Computed ionisation energy, minimum direct gap and electron affinity for films that contain indium

The table lists the calculated ionisation energy, minimum direct gap and electron affinity of 13 films that contain indium, obtained at the LDA level with GPAW. The calculations started from structures that had already been relaxed with PBEsol.

```
crystal,crystal structure,film,ionisation energy (eV),minimum direct gap (eV),electron affinity (eV)
AlIn3N4(10-10),–,"12 Å, Al at the surface",5.5,0.540,5.036
In3Sb2As(100),I-4m2,9.1 Å,4.8,0.542,4.250
InAlN2(110),I-42d,10.0 Å,5.7,1.196,4.639
In3SbP2(100),I-4m2,4.3 Å,4.9,0.940,3.997
InI(010),Cmcm,12.5 Å,4.8,1.512,3.420
GaIn3N4(10-10),–,"12 Å, Ga at the surface",5.8,0.416,5.423
AlGaInAs3(11-20),P3m1,8.2 Å,5.3,1.204,4.259
InAuTe2(11-20),P3m1,6.8 Å,5.1,0.740,4.455
GaInAsN(11-20),P3m1,7.5 Å,5.3,0.575,4.690
GaInO3(100),C2/m,12.7 Å,7.1,1.807,5.301
In5Sb2As3(110),–,"11 Å, Sb at the surface",4.7,0.305,4.368
LiInSe2(110),I-42d,8.4 Å,6.2,1.740,4.448
AlInSbAs(11-20),P3m1,6.5 Å,5.2,1.031,4.466
```

The ionisation energy and the electron affinity tended to go up together in this table. A counterexample came from LiInSe2(110) and GaInAsN(11-20): with 6.2 eV the ionisation energy of LiInSe2(110) was higher than the 5.3 eV of GaInAsN(11-20), but its electron affinity of 4.448 eV was smaller than 4.690 eV. A similar departure appeared when In3SbP2(100) was set beside In5Sb2As3(110). Although the ionisation energy of In3SbP2(100) was higher, at 4.9 eV to 4.7 eV, its electron affinity was smaller, at 3.997 eV against 4.368 eV.